The surface energy, maximum atomic spin moment and work function in this table belong to 10 films that contain arsenic and result from calculations with PBE in VASP 6.6.1.

```json
[
  {"crystal": "AlFe6AsN2(100)", "crystal structure": "I-42m", "film": "10.4 Å", "surface energy (J/m²)": 1.7, "max. spin moment of an atom (μB)": 2.1, "work function (eV)": 4.139},
  {"crystal": "MnCuAs(010)", "crystal structure": "Pnma", "film": "5.5 Å", "surface energy (J/m²)": 0.8, "max. spin moment of an atom (μB)": 3.3, "work function (eV)": 4.442},
  {"crystal": "BaCo2As2(101)", "crystal structure": "I4/mmm", "film": "11.4 Å", "surface energy (J/m²)": 0.8, "max. spin moment of an atom (μB)": 0.0, "work function (eV)": 3.960},
  {"crystal": "KFe2As2(101)", "crystal structure": "I4/mmm", "film": "3.6 Å", "surface energy (J/m²)": 0.8, "max. spin moment of an atom (μB)": 2.1, "work function (eV)": 4.250},
  {"crystal": "Cr2SbAs(11-20)", "crystal structure": "P-6m2", "film": "3.8 Å", "surface energy (J/m²)": 0.6, "max. spin moment of an atom (μB)": 3.1, "work function (eV)": 4.989},
  {"crystal": "GdCuAs2(100)", "crystal structure": "P4/nmm", "film": "5.9 Å", "surface energy (J/m²)": 1.1, "max. spin moment of an atom (μB)": 6.8, "work function (eV)": 4.302},
  {"crystal": "CeAsS(100)", "crystal structure": "P4/nmm", "film": "3.9 Å", "surface energy (J/m²)": 0.6, "max. spin moment of an atom (μB)": 0.7, "work function (eV)": 4.317},
  {"crystal": "CsVAs2Te7(100)", "crystal structure": "C2", "film": "10.6 Å", "surface energy (J/m²)": 0.2, "max. spin moment of an atom (μB)": 1.3, "work function (eV)": 4.426},
  {"crystal": "BaCr2As2(101)", "crystal structure": "I4/mmm", "film": "7.8 Å", "surface energy (J/m²)": 0.9, "max. spin moment of an atom (μB)": 3.3, "work function (eV)": 3.950},
  {"crystal": "CoAs(010)", "crystal structure": "Pnma", "film": "5.2 Å", "surface energy (J/m²)": 1.3, "max. spin moment of an atom (μB)": 0.6, "work function (eV)": 4.798}
]
```

The maximum atomic spin moment ranges from 0.0 μB for BaCo2As2(101) up to 6.8 μB for GdCuAs2(100). In this table the maximum atomic spin moment does not follow the surface energy in any clear way.